Here are 9 crystals of space group R-3m, each with its shear modulus, formation energy and maximum zone-centre phonon frequency without LO shift as calculated by PBEsol. The calculations were run in Quantum ESPRESSO.

```
crystal    shear modulus (GPa)  formation energy (eV/atom)  max. phonon at Γ, no LO shift (cm⁻¹)
SrCdF4                      30                     -3.0482                                331.41
CuScO2                      47                     -2.4289                                695.90
Mg2ZnCdO4                   75                     -1.9655                                595.90
YSc2InN4                   120                     -1.4417                                610.96
Y2ScInN4                   107                     -1.4084                                581.36
Ca2SbI                      16                     -1.3534                                205.17
Mg2TeSe                     38                     -1.0174                                310.43
Sr2N                        11                     -0.6544                                359.41
GaAuS2                      23                     -0.4081                                441.72
```

There is a general tendency in the table for a higher shear modulus to go along with a higher maximum zone-centre phonon frequency without LO shift. One exception is Y2ScInN4. Its shear modulus of 107 GPa is higher than the 47 GPa of CuScO2, but its maximum zone-centre phonon frequency without LO shift, at 581.36 cm⁻¹, is lower than that of CuScO2, at 695.90 cm⁻¹. Of the crystals in the table, 3 contain scandium. Their mean maximum zone-centre phonon frequency without LO shift is 629.41 cm⁻¹, against 374.01 cm⁻¹ for the others. Of all the crystals in the table, CuScO2 has the highest maximum zone-centre phonon frequency without LO shift, at 695.90 cm⁻¹, and Ca2SbI has the lowest, at 205.17 cm⁻¹.